### Calculated change in volume per atom and maximum atomic spin moment of point defects in crystals that contain silicon

This table covers 10 point defects in crystals that contain silicon. The change in volume per atom and maximum atomic spin moment shown for each were computed with PBE, and the runs were done in Quantum ESPRESSO 7.5.

| crystal | crystal structure | defect | change in volume (%) | max. spin moment of an atom (μB) |
|---|---|---|---|---|
| V3Si | Pm-3n | 12.5% As | 0.3 | 0.003 |
| CoMoSi | half-Heusler | 12.5% Al | 0.6 | 0.328 |
| LuYSi2O7 | C2 | 4.76% N | 0.6 | 0.488 |
| LaFeSi | P4/nmm | Cr-doped, cell of 24 atoms | 0.8 | 2.190 |
| Mg2SiGeN4 | Pc | C-doped, cell of 32 atoms | 1.1 | 0.384 |
| Si5GeN8 | Pm | O-doped, cell of 28 atoms | 2.0 | 0.120 |
| NaLiSi2Ge2N6 | Cm | 16.7% C | 2.6 | 0.415 |
| Si3N4 | P6_3/m | 12.5% C | 2.7 | 0.373 |
| Hf3Si3N8 | R3 | Ge-doped, cell of 28 atoms | 5.3 | 0.127 |
| SiO2 | P4_12_12 | 25% Sb | 9.3 | 0.209 |

The maximum atomic spin moment and the change in volume per atom do not show any clear connection across these crystals. The change in volume per atom spans from 0.3 % for V3Si with 12.5% As to 9.3 % for SiO2 with 25% Sb.